**Crystals that contain arsenic: effective hole mass, mean nearest-neighbour distance and effective electron mass**

Below are effective hole mass, mean nearest-neighbour distance and effective electron mass for 9 crystals that contain arsenic, as obtained from calculations with revPBE in SIESTA.

```
crystal    structure  hole mass (mₑ)  mean nearest-neighbour distance (Å)  electron mass (mₑ)
LiCrAsBr        P3m1             1.0                               2.6651                0.94
Al2SbAs        P-4m2             0.2                               2.5791                0.11
AlGa2AsP2       Imm2             0.2                               2.4309                0.10
Al3As2P         P3m1             0.3                               2.4471                0.33
AlGa5As6          Cm             0.1                               2.5150                0.02
Al3Sb2As        Imm2             0.2                               2.5810                0.10
Ga2InAsP2       Imm2             0.1                               2.4841                0.04
LaCuAsCl         R3m             1.7                               2.4286                1.32
Al5Sb3As2      I-4m2             0.2                               2.6229                0.10
```

Of all entries, LaCuAsCl shows the largest effective electron mass (1.32 mₑ) and AlGa5As6 the smallest (0.02 mₑ). The data show a tendency for effective electron mass to increase with effective hole mass: entries with a larger effective hole mass mostly have a larger effective electron mass. Of the crystals listed, 6 contain aluminium. Their mean effective electron mass is 0.13 mₑ, against 0.77 mₑ for the others.